In this section we compare 12 point defects in crystals that contain phosphorus. With PET-OMat-S in UPET, we calculate their change in volume per atom and substitution energy, which the table lists.

```
crystal    crystal structure                      defect  change in volume (%)  substitution energy (eV)
AlP              zinc blende  Ir-doped, cell of 54 atoms                -0.267                      2.56
ZrRuP                  P-62m  Sb-doped, cell of 27 atoms                 2.901                      2.29
CdSiP2                 I-42d  Se-doped, cell of 40 atoms                 0.376                      2.05
AlInP2                  P3m1  Pb-doped, cell of 36 atoms                 2.204                      1.98
GaP                 wurtzite  Ru-doped, cell of 36 atoms                -0.480                      1.97
Al3PN2                  P3m1  Zn-doped, cell of 36 atoms                 0.551                      1.44
GaAlP2                   R3m  In-doped, cell of 28 atoms                 1.669                      0.55
SrCd2AsP                P4mm  Ga-doped, cell of 30 atoms                -0.698                      0.06
AlGaInP3                Imm2  Se-doped, cell of 30 atoms                 1.018                     -0.13
In2BP2N                 P3m1  Si-doped, cell of 24 atoms                 4.126                     -0.63
CdSnSbP                  R3m   S-doped, cell of 28 atoms                 0.681                     -0.78
TiZn3AgP4              P-43m  Te-doped, cell of 36 atoms                 1.916                     -0.86
```

- We find no clear connection between the change in volume per atom and the substitution energy of these crystals.
- For the change in volume per atom, we find a mean of 2.449 % among the 3 crystals that contain indium and a mean of 0.739 % among the others.
- The largest change in volume per atom we find is that of Si-doped In2BP2N, 4.126 %, and the smallest change in volume per atom is that of Ga-doped SrCd2AsP, -0.698 %.

The defects are neutral, and their energies are for atoms exchanged with the pure elements.